### Calculated electron affinity and ionisation energy of films that contain magnesium

Here we collect the electron affinity and ionisation energy of 13 films that contain magnesium. The values come from calculations with PBE, run in VASP 6.6.1.

| crystal | crystal structure | film | electron affinity (eV) | ionisation energy (eV) |
|---|---|---|---|---|
| MgSnS2(110) | P4/mmm | 11.2 Å | 3.4 | 3.5 |
| Mg3CdO4(010) | C2/m | 4.6 Å | 4.1 | 4.2 |
| CaMgAl4Si4(11-20) | – | 8 Å, Mg at the surface | 4.2 | 4.3 |
| Mg3P2(111) | Pn-3m | 13.9 Å | 3.0 | 4.3 |
| MgSe(110) | rock salt | 5.8 Å | 4.5 | 4.6 |
| Mg2ZnCdO4(110) | P4mm | 11.1 Å | 3.8 | 4.7 |
| Mg4CdO5(010) | Immm | 4.4 Å | 3.0 | 5.1 |
| MgGeN2(010) | Pna2_1 | 10.0 Å | 3.4 | 5.5 |
| MgZn4Se4S(11-20) | R3m | 6.1 Å | 3.7 | 5.8 |
| Mg2SeS(11-20) | P3m1 | 6.2 Å | 3.1 | 6.1 |
| MgH2(100) | rutile | 9.0 Å | 2.7 | 6.1 |
| MgZn5O6(10-10) | P31m | 14.8 Å | 4.8 | 6.2 |
| Mg4CdS5(11-20) | R3m | 8.1 Å | 3.5 | 6.2 |

The electron affinity and the ionisation energy show no clear relation in this table.